Films with (001) faces and their calculated mean nearest-neighbour distance and surface energy

The following table summarises the mean nearest-neighbour distance and surface energy obtained so far for 19 films with (001) faces. Every value comes from a calculation with EAM, run in LAMMPS.

\begin{tabular}{lrrrr}
\hline
crystal & crystal structure & film & mean nearest-neighbour distance (Å) & surface energy (J/m²) \\
\hline
AlNi(001) & P2\_13 & 4.6 Å & 2.398 & 1.83 \\
Ni2Cu3(001) & Immm & 19.0 Å & 2.503 & 2.91 \\
NiPd(001) & C2/m & 8.6 Å & 2.547 & 1.81 \\
TiCu2(001) & Cmcm & 8.7 Å & 2.570 & 1.56 \\
TiCu(001) & P4/nmm & 17.8 Å & 2.605 & 1.81 \\
CuAg(001) & C2/m & 12.9 Å & 2.625 & 1.20 \\
W(001) & bcc & 9.5 Å & 2.695 & 2.72 \\
TaMo2(001) & Cmcm & 4.5 Å & 2.707 & 2.16 \\
WMo(001) & Imma & 18.0 Å & 2.721 & 2.40 \\
Mo(001) & bcc & 7.8 Å & 2.721 & 2.47 \\
WMo2(001) & Fmmm & 13.4 Å & 2.722 & 2.06 \\
Pd(001) & fcc & 17.7 Å & 2.724 & 1.36 \\
Pt(001) & fcc & 17.6 Å & 2.730 & 1.65 \\
TiMo2(001) & Fmmm & 6.6 Å & 2.762 & 2.29 \\
Nb(001) & bcc & 9.8 Å & 2.762 & 2.35 \\
TiW2(001) & Fmmm & 6.7 Å & 2.767 & 2.82 \\
AlAg(001) & I4\_1/amd & 12.5 Å & 2.819 & 1.00 \\
Ta(001) & bcc & 13.3 Å & 2.840 & 2.28 \\
Zr2Ag(001) & I4/mmm & 11.9 Å & 2.946 & 1.96 \\
\hline
\end{tabular}

As far as this table shows, the surface energy and the mean nearest-neighbour distance vary independently of each other. Among these crystals, Zr2Ag(001) has the largest mean nearest-neighbour distance, at 2.946 Å, while AlNi(001) has the smallest, at 2.398 Å.